Calculated band gaps for crystals with the antifluorite structure

The table lists the band gaps of 6 crystals with the antifluorite structure, calculated with rSCAN in Quantum ESPRESSO. We take the crystal structures from an earlier relaxation with r2SCAN. The mean atomic mass is not a result of the calculations but follows from the formula.

```
crystal  mean atomic mass (u)  band gap (eV)
Rb2S                    67.67            2.2
Be2C                    10.01            1.4
Ca2Si                   36.08            0.7
Sr2Si                   67.78            0.5
Mg2Si                   25.56            0.4
Be2Si                   15.37            0.0
```

Across these crystals, the band gap does not follow the mean atomic mass in any clear way. The band gap peaks at 2.2 eV for Rb2S and bottoms out at 0.0 eV for Be2Si. Rb2S and Sr2Si have nearly the same mean atomic mass (67.67 u and 67.78 u) but clearly different band gaps (2.2 eV and 0.5 eV).